The following table gives mean nearest-neighbour distance, formation energy and density for 18 crystals of space group P-3m1. The values were obtained from PBEsol calculations performed with GPAW 26.7.0.

```
crystal     mean nearest-neighbour distance (Å)  formation energy (eV/atom)  density (g/cm³)
BaCa2Bi2                                  3.268                     -0.9369              5.3
Li2CuCl3                                  2.523                     -1.3383              3.1
SrCu2Sb2                                  2.712                     -0.3061              6.4
Cs6Cu2SO                                  3.042                     -0.3649              3.6
P3Se2S                                    2.576                      0.2140              4.5
CuPdSn2                                   2.638                     -0.3159              8.9
TaNbVC3                                   2.161                     -0.5746              9.7
Ca2NF                                     2.427                     -1.9889              3.1
SnPb2Te2S                                 3.051                     -0.3852              7.6
Ta2SnPbS4                                 2.556                     -0.9527              8.1
Zr2MoN3                                   2.215                     -1.3973              8.0
NaInB2C2                                  1.996                      0.2233              4.7
Zr2HfO6                                   2.185                     -3.5062              7.8
SiGe3                                     2.411                      0.0190              4.6
Zr2NbN3                                   2.233                     -1.7145              7.8
Nb6CN2                                    2.156                     -0.8428              8.2
Cs2GaCuCl6                                2.633                     -1.4178              3.8
LuSc2N3                                   2.264                     -2.0112              7.2
```

The mean nearest-neighbour distance and the formation energy of these crystals do not appear to be related in any systematic way. With mean nearest-neighbour distance values of 2.185 Å and 2.156 Å, Zr2HfO6 and Nb6CN2 are close in this respect. Their formation energy, however, is -3.5062 eV/atom and -0.8428 eV/atom respectively.